Calculated change in volume per atom, density of states near the Fermi level, distance to the site's neighbours and substitution energy of 9 selenium-doped crystals are collected in the table. All values were obtained with PBEsol in the unnamed plane-wave code.

| crystal | crystal structure | defect | change in volume (%) | DOS within 0.4 eV of the Fermi level (states/eV per atom) | mean distance to neighbours (Å) | substitution energy (eV) |
|---|---|---|---|---|---|---|
| Ti2N | I4_1/amd | Se-doped, cell of 30 atoms | 5.042 | 0.53 | 2.32 | 4.9 |
| Ti2InN | P6_3/mmc | Se-doped, cell of 32 atoms | 4.489 | 0.56 | 2.34 | 4.0 |
| BaRuO3 | P6_3/mmc | Se-doped, cell of 30 atoms | 5.101 | 0.70 | 2.35 | 4.1 |
| Ta2F | Fmmm | Se-doped, cell of 36 atoms | 1.675 | 0.67 | 2.37 | 2.4 |
| WP2 | C2/m | Se-doped, cell of 36 atoms | 0.855 | 0.31 | 2.69 | 1.1 |
| Hf5Te4 | I4/m | Se-doped, cell of 27 atoms | -1.031 | 0.55 | 2.78 | -0.6 |
| In7Sb2As5 | C2/m | Se-doped, cell of 28 atoms | -1.033 | 0.47 | 2.88 | -1.2 |
| In3SbTe2 | Immm | Se-doped, cell of 30 atoms | -1.094 | 0.31 | 2.96 | -0.3 |
| Sb3Te2 | R-3m | Se-doped, cell of 65 atoms | -0.393 | 0.50 | 3.14 | -0.2 |

Se-doped BaRuO3 has the largest change in volume per atom in the table, and Se-doped In3SbTe2 has the smallest change in volume per atom. Where the change in volume per atom is larger, the substitution energy is usually higher too. Se-doped BaRuO3 departs from this trend. Its change in volume per atom is larger than that of Se-doped Ti2N (5.101 % against 5.042 %), yet its substitution energy is lower (4.1 eV against 4.9 eV). Averaged over the 3 crystals that contain antimony, the change in volume per atom is -0.840 %, against 2.688 % for the other crystals.

Each defect is neutral, and its energy refers to exchange of atoms with the pure elements.